We begin with a table of 10 crystals that contain ruthenium. It shows the density and degree of spin polarisation near the Fermi level of each crystal, calculated in the unnamed code with r2SCAN.

| crystal | density (g/cm³) | degree of spin polarisation (%) |
|---|---|---|
| HoRu2Ge2 (I4/mmm) | 9.6 | 62.5 |
| BaRuO3 (cubic perovskite) | 7.3 | 54.4 |
| MnCoRuSi (F-43m) | 8.5 | 85.2 |
| CoPdRu2Si2 (P-6m2) | 9.2 | 19.7 |
| La2AlRuO6 (Fm-3m) | 7.2 | 98.6 |
| TaFeRu2 (Heusler) | 12.5 | 24.6 |
| Ba2SrRuO6 (R-3) | 6.0 | 100.0 |
| Ba2ZrRuO6 (P4/mmm) | 6.7 | 84.7 |
| Ba2TaRuO6 (P4/mmm) | 8.1 | 79.3 |
| SrRuO3 (cubic perovskite) | 6.4 | 65.5 |

When we compare density and degree of spin polarisation near the Fermi level, we find that they tend to move in opposite directions: a higher density mostly goes with a lower degree of spin polarisation near the Fermi level. Not every crystal fits this picture. For MnCoRuSi the density is 8.5 g/cm³, which is higher than the 6.4 g/cm³ of SrRuO3, but for SrRuO3 the degree of spin polarisation near the Fermi level is 65.5 %, and that of MnCoRuSi, 85.2 %, is higher. Of the crystals in the table, Ba2SrRuO6 has the highest degree of spin polarisation near the Fermi level, 100.0 %, and CoPdRu2Si2 has the lowest, 19.7 %. Averaged over the 6 crystals that contain oxygen, the degree of spin polarisation near the Fermi level comes to 80.4 %, compared with 48.0 % for the others. Although BaRuO3 and La2AlRuO6 have almost equal density, 7.3 g/cm³ and 7.2 g/cm³, their values of degree of spin polarisation near the Fermi level are clearly different, 54.4 % and 98.6 %.